### Maximum shift of a host atom and defect formation energy of point defects in crystals that contain magnesium

For 9 point defects in crystals that contain magnesium, we collect here the maximum shift of a host atom and defect formation energy as obtained from PET-OMAD-S calculations carried out in UPET 0.3.1.

| crystal | crystal structure | defect | max. shift of a host atom (Å) | defect formation energy (eV) |
|---|---|---|---|---|
| Mg14GaMo | Amm2 | H interstitial, cell of 33 atoms | 0.06 | −0.463 |
| Mg4Pd3 | R-3 | H interstitial, cell of 29 atoms | 0.12 | −0.055 |
| MgAg | R-3m | Ag-on-Mg antisite, cell of 32 atoms | 0.07 | 0.114 |
| MgIn7 | Fm-3m | Mg interstitial, cell of 33 atoms | 2.44 | 0.836 |
| Mg6CuSb | Amm2 | Cu-on-Sb antisite, cell of 32 atoms | 0.34 | 0.907 |
| MgPb2Se2S | P-3m1 | H interstitial, cell of 25 atoms | 0.28 | 1.061 |
| Mg6SeS5 | P3m1 | Mg interstitial, cell of 37 atoms | 0.36 | 1.929 |
| Mg2ZnS3 | Immm | Zn interstitial, cell of 31 atoms | 1.11 | 2.125 |
| MgCd4Te4Se | Cm | Kr interstitial, cell of 31 atoms | 1.76 | 2.529 |

Crystals with a larger maximum shift of a host atom tend to have a higher defect formation energy as well. An example of an exception is provided by the Mg interstitial in MgIn7 and the Mg interstitial in Mg6SeS5. The maximum shift of a host atom is larger for the Mg interstitial in MgIn7 (2.44 Å) than for the Mg interstitial in Mg6SeS5 (0.36 Å), but the defect formation energy is lower for the Mg interstitial in MgIn7, at 0.836 eV against 1.929 eV. At one end of the range stands the Mg interstitial in MgIn7, with a maximum shift of a host atom of 2.44 Å, and at the other the H interstitial in Mg14GaMo, with 0.06 Å. Each defect is treated as neutral, and its energy is defined relative to the pure elements, with which atoms are exchanged.